**Films with (001) faces: work function, net spin moment per atom and density of states near the Fermi level**

For 9 films with (001) faces, the work function, net spin moment per atom and density of states near the Fermi level were calculated with RPBE in VASP 6.6.1. The results are listed in the table below. Structural relaxation preceded the calculations and was done with PBE.

\begin{tabular}{lrrrrr}
\hline
crystal & crystal structure & film & work function (eV) & net moment per atom (μB) & DOS within 0.2 eV of the Fermi level (states/eV per atom) \\
\hline
MnP(001) & – & 9 Å, P at the surface & 4.81 & 0.92 & 0.6 \\
Ag3Ir2(001) & – & 10 Å, Ir at the surface & 5.44 & 0.51 & 1.0 \\
Mn3BP2(001) & – & 9 Å, B at the surface & 4.44 & 0.73 & 0.8 \\
Ni3Pt(001) & C2/c & 7.3 Å & 4.91 & 0.63 & 1.7 \\
VO2(001) & rutile & 7.1 Å & 4.74 & 0.20 & 0.4 \\
CoCu2(001) & I4/mmm & 22.5 Å & 4.36 & 0.54 & 0.8 \\
Mn3AsP2(001) & – & 9 Å, As at the surface & 4.69 & 0.96 & 0.7 \\
Mn3SbP2(001) & – & 9 Å, Sb at the surface & 4.65 & 1.07 & 0.6 \\
Fe2Au3(001) & – & 10 Å, Fe at the surface & 4.04 & 1.25 & 1.1 \\
\hline
\end{tabular}

The density of states near the Fermi level is highest for Ni3Pt(001) (1.7 states/eV per atom) and lowest for VO2(001) (0.4 states/eV per atom). Knowing the density of states near the Fermi level of a crystal in this table does not allow a useful estimate of its net spin moment per atom.